**Results for films with (11-20) faces that contain tellurium: band gap and mean nearest-neighbour distance**

Here I collect 10 films with (11-20) faces that contain tellurium together with their band gap and mean nearest-neighbour distance. All values come from my own PBEsol calculations in the unnamed plane-wave code.

```
crystal,crystal structure,film,band gap (eV),mean nearest-neighbour distance (Å)
PbTe(11-20),NiAs type,11.2 Å,0.0,3.1367
TlBiTe2(11-20),–,"11 Å, Bi at the surface",0.0,3.0978
Ge2Pb3Te5(11-20),–,"11 Å, Ge at the surface",0.0,3.0190
CdTe(11-20),wurtzite,6.9 Å,1.9,2.7603
MgCd3Te4(11-20),R3m,9.2 Å,1.7,2.7582
GaHgSbTe(11-20),R3m,6.6 Å,0.3,2.6561
Mg2TeS(11-20),P3m1,4.3 Å,2.6,2.5185
Zn4HgTe2Se3(11-20),R3m,8.3 Å,1.4,2.4776
Mg2Zn3TeSe4(11-20),R3m,8.2 Å,2.1,2.4588
Zn2BeTeSe2(11-20),P3m1,4.0 Å,2.7,2.2902
```

At one end of the range in mean nearest-neighbour distance stands PbTe(11-20) with 3.1367 Å, at the other Zn2BeTeSe2(11-20) with 2.2902 Å. If I compare two crystals from the table, the one with the larger mean nearest-neighbour distance more often than not has the smaller band gap. I would point to CdTe(11-20) and GaHgSbTe(11-20) as a case that goes against this. Although CdTe(11-20) has the larger mean nearest-neighbour distance (2.7603 Å, compared with 2.6561 Å), its band gap (1.9 eV) is larger than that of GaHgSbTe(11-20) (0.3 eV).